## A table of films that contain silicon with their surface energy and mean nearest-neighbour distance

The values in the table were not taken from experiment but calculated with PET-OMat-S in UPET 0.3.1: they gave the surface energy and mean nearest-neighbour distance of 11 films that contain silicon.

```json
[
  {"crystal": "YAlSi(110)", "crystal structure": "Cmcm", "film": "14.9 Å", "surface energy (J/m²)": 1.31, "mean nearest-neighbour distance (Å)": 2.72},
  {"crystal": "ThPd2Si2(100)", "crystal structure": "I4/mmm", "film": "8.4 Å", "surface energy (J/m²)": 1.47, "mean nearest-neighbour distance (Å)": 2.55},
  {"crystal": "VReSi4(100)", "crystal structure": "C2/m", "film": "15.3 Å", "surface energy (J/m²)": 2.23, "mean nearest-neighbour distance (Å)": 2.53},
  {"crystal": "TiTa2Si2(100)", "crystal structure": "P4/mbm", "film": "13.2 Å", "surface energy (J/m²)": 2.61, "mean nearest-neighbour distance (Å)": 2.53},
  {"crystal": "Mn2RuSi(110)", "crystal structure": "F-43m", "film": "4.1 Å", "surface energy (J/m²)": 2.22, "mean nearest-neighbour distance (Å)": 2.47},
  {"crystal": "TiMoSi4(001)", "crystal structure": "P2/c", "film": "5.9 Å", "surface energy (J/m²)": 1.91, "mean nearest-neighbour distance (Å)": 2.47},
  {"crystal": "FeCo2Si(110)", "crystal structure": "Heusler", "film": "4.0 Å", "surface energy (J/m²)": 1.95, "mean nearest-neighbour distance (Å)": 2.38},
  {"crystal": "NiPtSiGe(010)", "crystal structure": "P2_1/m", "film": "7.0 Å", "surface energy (J/m²)": 1.31, "mean nearest-neighbour distance (Å)": 2.32},
  {"crystal": "Si5Ge4C(100)", "crystal structure": "Imm2", "film": "3.7 Å", "surface energy (J/m²)": 0.85, "mean nearest-neighbour distance (Å)": 2.16},
  {"crystal": "Si2GeSnC2(11-20)", "crystal structure": "P3m1", "film": "5.2 Å", "surface energy (J/m²)": 0.94, "mean nearest-neighbour distance (Å)": 1.97},
  {"crystal": "SiO2(0001)", "crystal structure": "P3_121", "film": "12.7 Å", "surface energy (J/m²)": 2.24, "mean nearest-neighbour distance (Å)": 1.61}
]
```

Of all entries, YAlSi(110) had the largest mean nearest-neighbour distance (2.72 Å) and SiO2(0001) the smallest mean nearest-neighbour distance (1.61 Å). In this table, the surface energy and the mean nearest-neighbour distance showed no clear relation to each other.